This table lists 7 crystals that contain silicon with their elastic constant C13, Young's modulus and bulk modulus. All values were calculated with PBE in the unnamed code.

\begin{tabular}{lrrrr}
\hline
crystal & structure & C13 (GPa) & Young's modulus (GPa) & bulk modulus (GPa) \\
\hline
SiO2 & rutile & 178 & 479.42 & 268 \\
Ti3Si3N8 & P-6 & 110 & 157.25 & 179 \\
MoSiAs & P4/nmm & 103 & 215.58 & 159 \\
Zn4SiGeO8 & I-4 & 105 & 113.45 & 123 \\
Si3Ge2SnC2 & P3m1 & 39 & 140.42 & 92 \\
Si9Sn & I-4m2 & 52 & 134.98 & 81 \\
BaSrSi4 & P-3m1 & 27 & 88.00 & 53 \\
\hline
\end{tabular}

Of all entries, SiO2 has the highest bulk modulus (268 GPa) and BaSrSi4 the lowest (53 GPa). On the whole, bulk modulus follows elastic constant C13: where the elastic constant C13 is higher, the bulk modulus tends to be higher. Not every pair follows this. Zn4SiGeO8 has a higher elastic constant C13 than MoSiAs, 105 GPa against 103 GPa, yet its bulk modulus is lower: 123 GPa against 159 GPa.